This table covers 12 crystals of space group P6/mmm. The columns give volume per atom and density, calculated with LDA in SIESTA.

| crystal | volume per atom (Å³) | density (g/cm³) |
|---|---|---|
| SrHfCu10 | 13.51 | 9.2 |
| In | 25.50 | 7.5 |
| CaPt5 | 17.51 | 16.0 |
| Sn | 26.60 | 7.4 |
| CoSn | 16.13 | 9.1 |
| NbSi2 | 14.24 | 5.8 |
| YAl3Ni2 | 14.95 | 5.3 |
| WO3 | 14.81 | 6.5 |
| Mg2Bi | 25.05 | 5.7 |
| YCu5 | 13.69 | 8.2 |
| Ni3Sn2Sb | 16.41 | 9.0 |
| YAl3Ag2 | 18.15 | 5.9 |

The volume per atom is largest for Sn (26.60 Å³) and smallest for SrHfCu10 (13.51 Å³). The density and the volume per atom show no clear relation in this table. Rule used: density equals mean atomic mass divided by volume per atom. Units are u and Å³. The factor 1.6605 gives g/cm³.

Compared with measurement, LDA usually underestimates volumes slightly. Densities are overestimated slightly as a result.